## Calculated layer spacing and band gap of sheets that contain sulfur

Below are the layer spacing and band gap of 6 sheets that contain sulfur. All values come from PBEsol+D3(BJ) calculations run in VASP.

```
crystal                          form  layer spacing (Å)  band gap (eV)
Al2CuS4   parallel, S over a deeper S              11.60           0.00
GeSeS                        2 layers               5.68           0.00
Zn2In2S5                     2 layers              15.06           0.00
InSbTe2S                     2 layers               9.09           0.30
SnS2                         4 layers               5.60           1.25
SiS2      parallel, S over a deeper S               5.57           1.27
```

A larger layer spacing is, as a rule, accompanied by a smaller band gap. The tendency does not hold for InSbTe2S and GeSeS. Although the layer spacing of InSbTe2S, 9.09 Å, is larger than that of GeSeS, 5.68 Å, its band gap of 0.30 eV is larger than the 0.00 eV of GeSeS. The layer spacing hardly differs between GeSeS (5.68 Å) and SiS2 (5.57 Å), while the band gap does: 0.00 eV against 1.27 eV.